# Maximum zone-centre phonon frequency without LO shift, mean nearest-neighbour distance and minimum optical phonon frequency for a set of crystals of space group Pm-3m

In this table, 10 crystals of space group Pm-3m appear with their maximum zone-centre phonon frequency without LO shift, mean nearest-neighbour distance and minimum optical phonon frequency. None of the numbers were measured. All were calculated with r2SCAN in the unnamed code.

```json
[
  {"crystal": "In4Se3S", "max. phonon at Γ, no LO shift (cm⁻¹)": 152.1, "mean nearest-neighbour distance (Å)": 2.9077, "min. optical phonon at Γ (cm⁻¹)": 22.3},
  {"crystal": "La3ScN", "max. phonon at Γ, no LO shift (cm⁻¹)": 226.1, "mean nearest-neighbour distance (Å)": 2.8054, "min. optical phonon at Γ (cm⁻¹)": 73.7},
  {"crystal": "Zr4Se3S", "max. phonon at Γ, no LO shift (cm⁻¹)": 231.3, "mean nearest-neighbour distance (Å)": 2.7082, "min. optical phonon at Γ (cm⁻¹)": -157.3},
  {"crystal": "Mg4TeSe3", "max. phonon at Γ, no LO shift (cm⁻¹)": 271.6, "mean nearest-neighbour distance (Å)": 2.8038, "min. optical phonon at Γ (cm⁻¹)": 63.5},
  {"crystal": "Cd3HgO4", "max. phonon at Γ, no LO shift (cm⁻¹)": 376.9, "mean nearest-neighbour distance (Å)": 2.3737, "min. optical phonon at Γ (cm⁻¹)": 77.7},
  {"crystal": "Na3ClO", "max. phonon at Γ, no LO shift (cm⁻¹)": 421.2, "mean nearest-neighbour distance (Å)": 2.4181, "min. optical phonon at Γ (cm⁻¹)": 78.4},
  {"crystal": "Sc3InN4", "max. phonon at Γ, no LO shift (cm⁻¹)": 546.2, "mean nearest-neighbour distance (Å)": 2.2715, "min. optical phonon at Γ (cm⁻¹)": 165.9},
  {"crystal": "Sc3TiN4", "max. phonon at Γ, no LO shift (cm⁻¹)": 578.0, "mean nearest-neighbour distance (Å)": 2.2115, "min. optical phonon at Γ (cm⁻¹)": 224.6},
  {"crystal": "Ti4CN3", "max. phonon at Γ, no LO shift (cm⁻¹)": 618.1, "mean nearest-neighbour distance (Å)": 2.1270, "min. optical phonon at Γ (cm⁻¹)": 277.8},
  {"crystal": "Ti3InN4", "max. phonon at Γ, no LO shift (cm⁻¹)": 637.8, "mean nearest-neighbour distance (Å)": 2.1797, "min. optical phonon at Γ (cm⁻¹)": 143.9}
]
```

The highest maximum zone-centre phonon frequency without LO shift in the table belongs to Ti3InN4, at 637.8 cm⁻¹, and the lowest to In4Se3S, at 152.1 cm⁻¹. Across the table, a lower maximum zone-centre phonon frequency without LO shift is mostly found in crystals whose mean nearest-neighbour distance is larger. Against this tendency, Mg4TeSe3 has a larger mean nearest-neighbour distance than Zr4Se3S (2.8038 Å against 2.7082 Å) but a higher maximum zone-centre phonon frequency without LO shift (271.6 cm⁻¹ against 231.3 cm⁻¹). Averaged over the 3 crystals that contain titanium, the maximum zone-centre phonon frequency without LO shift is 611.3 cm⁻¹, against 317.9 cm⁻¹ for the rest.

Where the table gives a negative phonon frequency, read it as imaginary. This indicates that the structure, in the form used here, is not stable.